# The elastic constant C11, bulk modulus and lattice parameter a of crystals of the CsCl type

Each of the 10 crystals of the CsCl type in the table has its elastic constant C11, bulk modulus and lattice parameter a from a calculation with MACE-MPA-0, run in MACE.

```
crystal,C11 (GPa),bulk modulus (GPa),a (Å)
ZnCu,121,111.8,2.96
AlRh,319,203.8,3.00
CaY,34,27.7,4.18
YRh,165,107.9,3.44
AgPb,46,44.5,3.68
MgRh,163,106.7,3.13
ZnAg,93,87.3,3.18
CoSi,298,263.5,2.75
MnAu,119,114.0,3.22
ZnAu,122,119.5,3.19
```

Of all entries, CoSi shows the highest bulk modulus and CaY the lowest bulk modulus. In general, the elastic constant C11 is higher where the bulk modulus is higher, though not in every case. MnAu and MgRh go against the tendency. With 114.0 GPa against 106.7 GPa, the bulk modulus of MnAu is higher, while its elastic constant C11, 119 GPa, is lower than that of MgRh, 163 GPa.